### Degree of spin polarisation near the Fermi level, density of states near the Fermi level and maximum atomic spin moment across crystals that contain iron

The values in this table are degree of spin polarisation near the Fermi level, density of states near the Fermi level and maximum atomic spin moment for 8 crystals that contain iron, calculated in the unnamed code at the HSE06 level.

| crystal | structure | degree of spin polarisation (%) | DOS within 0.2 eV of the Fermi level (states/eV per atom) | max. spin moment of an atom (μB) |
|---|---|---|---|---|
| Fe2NiSn | F-43m | 14.6 | 0.206 | 3.3 |
| Fe3As | Cu3Au type | 9.6 | 0.246 | 3.1 |
| Fe2PtSn | F-43m | 27.8 | 0.329 | 3.4 |
| Fe2PtPb | F-43m | 23.3 | 0.345 | 3.3 |
| MnFe7 | Fm-3m | 48.7 | 0.490 | 4.0 |
| GaFe2Pt | F-43m | 49.7 | 0.494 | 3.2 |
| Fe2IrSn | F-43m | 42.8 | 0.497 | 3.3 |
| Fe3Pt | Cu3Au type | 78.1 | 0.730 | 3.3 |

If you compare densities of states near the Fermi level and degrees of spin polarisation near the Fermi level, the crystals with the higher densities of states near the Fermi level mostly also have the higher degrees of spin polarisation near the Fermi level. Fe3As and Fe2NiSn are a case where the trend breaks. Although Fe3As has the higher density of states near the Fermi level, at 0.246 states/eV per atom versus 0.206 states/eV per atom, its degree of spin polarisation near the Fermi level is lower, at 9.6 % versus 14.6 %.